This table holds calculated density and mean nearest-neighbour distance of 11 crystals of space group P3m1. Method: PBE, program: VASP 6.6.1. The mean atomic mass is not a calculated result. It follows from the formula.

```
crystal	density (g/cm³)	mean nearest-neighbour distance (Å)	mean atomic mass (u)
Zn5CuO6	5.5	1.9925	40.5
Ga2InN3	6.2	1.9931	49.4
ZrWN	11.3	2.1771	96.4
Al2InBP4	3.2	2.2662	37.9
AlGaBAs3	4.5	2.2900	55.4
MgHg2SeS2	5.8	2.5655	94.8
Cd6SeS5	4.7	2.5769	76.1
Al4Ga4Sb5As3	4.6	2.5785	76.3
Cd6TeSe2S3	5.1	2.6221	88.0
In2AgAu6Pd	13.1	2.7584	162.6
InCoAu2Bi	11.5	2.7648	155.3
```

Where the mean atomic mass is higher, the mean nearest-neighbour distance is usually larger too. Compare ZrWN and Cd6SeS5: the mean atomic mass is higher for ZrWN (96.4 u, against 76.1 u), but the mean nearest-neighbour distance is smaller (2.1771 Å, against 2.5769 Å). Ga2InN3 is also an exception. Its mean atomic mass is higher than that of Al2InBP4 (49.4 u against 37.9 u), yet its mean nearest-neighbour distance is smaller (1.9931 Å against 2.2662 Å). The largest mean nearest-neighbour distance belongs to InCoAu2Bi (2.7648 Å), the smallest to Zn5CuO6 (1.9925 Å).